**Computed surface energy and mean nearest-neighbour distance for a set of films that contain indium**

The table below lists the surface energy and mean nearest-neighbour distance of 13 films that contain indium. All values were calculated with PET-OMAD-S in UPET.

\begin{tabular}{lrrrr}
\hline
crystal & crystal structure & film & surface energy (J/m²) & mean nearest-neighbour distance (Å) \\
\hline
InAlN2(010) & Pna2\_1 & 6.6 Å & 1.82 & 1.8986 \\
ScAlInN3(11-20) & P3m1 & 9.4 Å & 2.14 & 2.0513 \\
ScGaInN3(100) & P2\_1/m & 16.7 Å & 2.53 & 2.1192 \\
InAg2IN2(100) & I-4m2 & 4.3 Å & 0.62 & 2.2284 \\
YInN2(11-20) & R-3m & 5.2 Å & 2.05 & 2.2433 \\
Ga3In2P5(100) & Imm2 & 6.0 Å & 0.81 & 2.3724 \\
AlIn2P3(010) & Cc & 6.1 Å & 0.87 & 2.4003 \\
Al3GaInAs5(100) & Imm2 & 8.1 Å & 0.68 & 2.4621 \\
In2AgAsSe2(100) & I-4m2 & 10.7 Å & 0.43 & 2.5893 \\
InIrBi(110) & half-Heusler & 6.8 Å & 0.83 & 2.7283 \\
AlIn2Sb3(11-20) & P3m1 & 9.1 Å & 0.45 & 2.7358 \\
Li3In(100) & I4/mmm & 4.2 Å & 0.62 & 2.7973 \\
YIn3(111) & Cu3Au type & 10.7 Å & 0.77 & 3.1548 \\
\hline
\end{tabular}

The smallest mean nearest-neighbour distance in this set, 1.8986 Å, belongs to InAlN2(010), and the largest mean nearest-neighbour distance, 3.1548 Å, belongs to YIn3(111). When the crystals are compared in pairs, the one with the higher surface energy usually has the smaller mean nearest-neighbour distance. An exception to this tendency is formed by InIrBi(110) and InAg2IN2(100). The surface energy of InIrBi(110) is higher (0.83 J/m² against 0.62 J/m²), yet its mean nearest-neighbour distance (2.7283 Å) is larger than that of InAg2IN2(100) (2.2284 Å). A further exception is found for YIn3(111) and In2AgAsSe2(100). The higher surface energy is held by YIn3(111) (0.77 J/m² against 0.43 J/m²), yet its mean nearest-neighbour distance is larger: 3.1548 Å compared with 2.5893 Å for In2AgAsSe2(100).